This table covers 9 films with (11-20) faces. For each of them it gives the band gap and electron affinity. The values come from r2SCAN calculations run in the unnamed plane-wave code.

```
crystal,crystal structure,film,band gap (eV),electron affinity (eV)
SiC2(11-20),P3m1,8.8 Å,0.145,4.85
AlBSb2(11-20),R3m,8.1 Å,0.585,4.35
MgZn2N2(11-20),P-3m1,9.9 Å,0.750,3.77
Ge3Sn(11-20),P3m1,"8.3 Å, H-capped",1.384,3.38
Ga2AsP(11-20),R3m,7.8 Å,1.402,4.00
MgHfIn2O6(11-20),P-3m1,7.0 Å,2.341,3.71
HfCdO3(11-20),R3c,8.3 Å,2.708,3.80
CdS(11-20),wurtzite,4.2 Å,2.748,3.66
SrTa2O6(11-20),P-31m,5.3 Å,4.934,1.99
```

The band gap ranges from 0.145 eV for SiC2(11-20) to 4.934 eV for SrTa2O6(11-20). The electron affinity and the band gap tend to move in opposite directions. This holds for most entries. Compare HfCdO3(11-20) with Ge3Sn(11-20). HfCdO3(11-20) has the larger electron affinity of the two, 3.80 eV against 3.38 eV. Its band gap is still larger, 2.708 eV against 1.384 eV. This pair is an exception.